Estimated Vickers hardness, bulk modulus and minimum optical phonon frequency of crystals of space group Pmm2

The table holds the estimated Vickers hardness, bulk modulus and minimum optical phonon frequency of 7 crystals of space group Pmm2. All values are my own calculations with PET-OMat-S, run in UPET.

| crystal | estimated Vickers hardness (GPa) | bulk modulus (GPa) | min. optical phonon at Γ (cm⁻¹) |
|---|---|---|---|
| GaBAsP | 10 | 98.5 | 129.89 |
| Al3BAsP3 | 8 | 89.7 | 83.30 |
| Ga6As4PN | 6 | 69.2 | 56.36 |
| Al4As3P | 6 | 70.8 | 86.79 |
| Ga3InSbP3 | 5 | 59.2 | 51.33 |
| Al3Ga3Sb4As2 | 5 | 50.6 | 43.56 |
| Ga3In3As5P | 5 | 53.5 | 42.70 |

On the whole, the minimum optical phonon frequency is higher where the bulk modulus is higher. Al3BAsP3 does not fit this: its bulk modulus is higher than that of Al4As3P (89.7 GPa against 70.8 GPa), yet its minimum optical phonon frequency is lower (83.30 cm⁻¹ against 86.79 cm⁻¹). Of all entries, GaBAsP comes out with the highest minimum optical phonon frequency (129.89 cm⁻¹), while Ga3In3As5P has the lowest (42.70 cm⁻¹).